The table below lists the elastic constant C12 and elastic constant C44 of 6 crystals that contain oxygen. I calculate all values with CHGNet 0.3.0+D3(BJ) in the chgnet package.

| crystal | structure | C12 (GPa) | C44 (GPa) |
|---|---|---|---|
| Sc3In3WO12 | R3 | 128 | 61.9 |
| Sc3Al3WO12 | R3 | 141 | 54.7 |
| Li2TaAsO6 | R3 | 103 | 19.0 |
| BiBrO | P4/nmm | 44 | 9.3 |
| BiIO | P4/nmm | 38 | 7.0 |
| Li2TaSbO6 | R3 | 81 | 4.0 |

Li2TaSbO6 has the lowest elastic constant C44, 4.0 GPa, and Sc3In3WO12 the highest, 61.9 GPa. On the whole, the elastic constant C12 rises with the elastic constant C44: where the elastic constant C44 is higher, the elastic constant C12 tends to be higher too. Sc3In3WO12 and Sc3Al3WO12 go against this: Sc3In3WO12 has the higher elastic constant C44 (61.9 GPa against 54.7 GPa), yet its elastic constant C12 is lower, 128 GPa against 141 GPa.